Table of calculated Fermi velocity and degree of spin polarisation near the Fermi level: crystals of space group R-3m

We calculate the Fermi velocity and degree of spin polarisation near the Fermi level of 17 crystals of space group R-3m with WC, using FLEUR MaX-R8.1, and collect the values in the table below. All calculations use structures relaxed beforehand with PBEsol. We take the mean atomic mass from the formula, not from the calculations.

\begin{tabular}{lrrr}
\hline
crystal & mean Fermi velocity (×10⁵ m/s) & degree of spin polarisation (\%) & mean atomic mass (u) \\
\hline
ZrCrN2 & 6.246 & 88.52 & 43 \\
Al3Co & 5.092 & 18.90 & 35 \\
FePt3 & 4.421 & 3.09 & 160 \\
CoW & 4.219 & 8.35 & 121 \\
FePd & 4.012 & 66.16 & 81 \\
FePd3 & 3.696 & 24.29 & 94 \\
MnCoS2 & 3.196 & 45.55 & 44 \\
CrFe3 & 3.092 & 20.15 & 55 \\
CoNi3 & 2.968 & 72.74 & 59 \\
Ni3Pt & 2.720 & 75.82 & 93 \\
Fe2SbBr & 2.065 & 60.17 & 78 \\
FeCoS2 & 1.926 & 59.02 & 45 \\
FeAgO2 & 1.198 & 90.59 & 49 \\
NdTlTe2 & 0.317 & 98.72 & 151 \\
KNdTe2 & 0.264 & 100.00 & 110 \\
RbNdTe2 & 0.263 & 100.00 & 121 \\
CsNdTe2 & 0.263 & 100.00 & 133 \\
\hline
\end{tabular}

Averaged over the 4 crystals that contain neodymium, the degree of spin polarisation near the Fermi level is 99.68 %, compared with 48.72 % for the rest. Ranking the crystals by degree of spin polarisation near the Fermi level and by Fermi velocity gives broadly opposite orders, with a higher degree of spin polarisation near the Fermi level usually meaning a lower Fermi velocity. Counter to this tendency, the Fermi velocity of ZrCrN2 (6.246 ×10⁵ m/s) is higher than that of CrFe3 (3.092 ×10⁵ m/s), even though the degree of spin polarisation near the Fermi level of ZrCrN2 is higher (88.52 % vs 20.15 %).